# Results for crystals of space group Fd-3m: band gaps

For this report I calculated the band gaps of 9 crystals of space group Fd-3m with SCAN, using VASP 6.6.1, and the results are collected in the table. Before these calculations, I had relaxed the crystal structures with PBEsol. The mean atomic mass in the table is not a result of my calculations. It follows directly from the formula of each crystal.

| crystal | band gap (eV) | mean atomic mass (u) |
|---|---|---|
| La2Hf2O7 | 4.894 | 67.89 |
| La2Zr2O7 | 4.417 | 52.02 |
| La2Ti2O7 | 3.337 | 44.14 |
| Ca2Ta2O7 | 2.646 | 50.37 |
| Y2Mn2O7 | 2.179 | 36.33 |
| Ta2Pb2O7 | 1.815 | 80.75 |
| LiSbTe2 | 1.001 | 95.97 |
| Sn3N4 | 0.816 | 58.88 |
| Y2Mo2O7 | 0.000 | 43.79 |

Comparing the mean atomic mass with the band gap, I did not see a consistent pattern in these crystals. If I only take the 3 crystals that contain lanthanum, the mean band gap is 4.216 eV. The other crystals give a mean of 1.409 eV. Although the mean atomic mass of La2Ti2O7 (44.14 u) hardly differs from that of Y2Mo2O7 (43.79 u), the band gap is 3.337 eV in one case and 0.000 eV in the other. I found the largest band gap for La2Hf2O7, at 4.894 eV, while the smallest belongs to Y2Mo2O7, at 0.000 eV.